**Crystals that contain gallium and their calculated formation energy, mean nearest-neighbour distance and transverse speed of sound**

For 8 crystals that contain gallium, the formation energy, mean nearest-neighbour distance and transverse speed of sound given here were obtained from SevenNet-l3i5 calculations carried out with SevenNet 0.13.0.

```
crystal       structure  formation energy (eV/atom)  mean nearest-neighbour distance (Å)  transverse speed of sound (km/s)
Ga4In2AsP5           Cm                       -0.33                                 2.42                               2.9
Al5Ga3Au4         P-43m                       -0.36                                 2.64                               1.2
AlGaIn2O6            R3                       -1.96                                 1.98                               3.5
Zn2Al2GaInO8       C2/m                       -2.10                                 1.97                               3.8
AlGa3In2Sb6        P3m1                       -0.12                                 2.72                               1.7
LiGaSe2            Ima2                       -0.85                                 2.42                               1.8
Hf8AlGa3           P422                       -0.38                                 2.79                               1.8
Al2GaIn5P8         Fmm2                       -0.36                                 2.46                               3.1
```

The transverse speed of sound ranges from 1.2 km/s for Al5Ga3Au4 up to 3.8 km/s for Zn2Al2GaInO8. There is a general tendency for the mean nearest-neighbour distance to be smaller in crystals whose transverse speed of sound is higher. This is not without exceptions. Hf8AlGa3, whose transverse speed of sound of 1.8 km/s is higher than that of Al5Ga3Au4 (1.2 km/s), has a mean nearest-neighbour distance of 2.79 Å, which is larger than the 2.64 Å of Al5Ga3Au4. Among the 5 crystals that contain indium, the transverse speed of sound averages 3.0 km/s, whereas the others give a mean of 1.6 km/s.